### The Debye temperature, Poisson's ratio and effective hole mass of crystals that contain gallium

This section collects the Debye temperature, Poisson's ratio and effective hole mass of 10 crystals that contain gallium. Every value was obtained from PBE calculations carried out in CP2K.

```
crystal	structure	elastic Debye temperature (K)	Poisson's ratio	hole mass (mₑ)
YZnGaO4	R3m	467	0.3274	1.677
AlGaInN3	Imm2	554	0.2733	0.341
Al2GaSb2As	Imm2	296	0.2424	0.103
LiGaSe2	I-42d	242	0.2852	0.429
ScGa2InO6	P-3m1	542	0.3070	2.180
VGaC2	R3m	524	0.3254	0.943
LiGaS2	R3m	273	0.3772	0.633
AlGaInP3	Imm2	393	0.2545	0.223
GaIn2BiO6	R3	364	0.3289	2.135
GaP	zinc blende	426	0.2321	0.190
```

The two ends of the range in Poisson's ratio are marked by LiGaS2, with 0.3772, and by GaP, with 0.2321. The Poisson's ratio and the effective hole mass broadly rise together. Where the Poisson's ratio is higher, the effective hole mass is usually larger too. The trend does not hold for every pair. For LiGaS2 the Poisson's ratio is 0.3772, higher than the 0.3070 of ScGa2InO6, but the effective hole mass of LiGaS2 is 0.633 mₑ, which is smaller than the 2.180 mₑ found for ScGa2InO6. For VGaC2 and GaIn2BiO6, the Poisson's ratio takes almost the same value (0.3254 and 0.3289), whereas the effective hole mass clearly does not (0.943 mₑ and 2.135 mₑ). Averaged over the 3 crystals that contain aluminium, the Poisson's ratio is 0.2567, compared with 0.3119 for the others.